**Listing of transverse speed of sound, longitudinal speed of sound and Poisson's ratio for crystals of two elements**

Runs with PBEsol in the unnamed code give the transverse speed of sound, longitudinal speed of sound and Poisson's ratio of 11 crystals of two elements shown below.

```
crystal     structure  transverse speed of sound (km/s)  longitudinal speed of sound (km/s)  Poisson's ratio
ThBi2          P4/nmm                              1.60                                 3.1           0.3184
SiPb        NiAs type                              1.52                                 3.2           0.3527
IrW7             Pm-3                              2.78                                 5.2           0.2986
V3Cu2          I4/mmm                              3.12                                 6.2           0.3300
SiGe             R-3m                              3.78                                 6.3           0.2194
Ru3Mo      Cu3Au type                              3.85                                 6.9           0.2693
MnFe        CsCl type                              3.64                                 6.9           0.3069
TiO2           P2_1/c                              4.70                                 8.5           0.2786
Si7C             Pmm2                              5.17                                 8.8           0.2373
Mg2C     antifluorite                              5.72                                 9.0           0.1614
V4C3             Cmmm                              5.44                                 9.2           0.2275
```

Sorting by Poisson's ratio roughly reverses the order by transverse speed of sound: the higher the Poisson's ratio, the lower the transverse speed of sound, on the whole. Compare TiO2 with SiGe: the Poisson's ratio of TiO2 is higher at 0.2786 (against 0.2194), but its transverse speed of sound of 4.70 km/s is higher than the 3.78 km/s of SiGe. Of all entries, Mg2C shows the lowest Poisson's ratio, 0.1614, and SiPb the highest Poisson's ratio, 0.3527. Averaged over the 3 crystals that contain carbon, the Poisson's ratio is 0.2087. The others average 0.2967.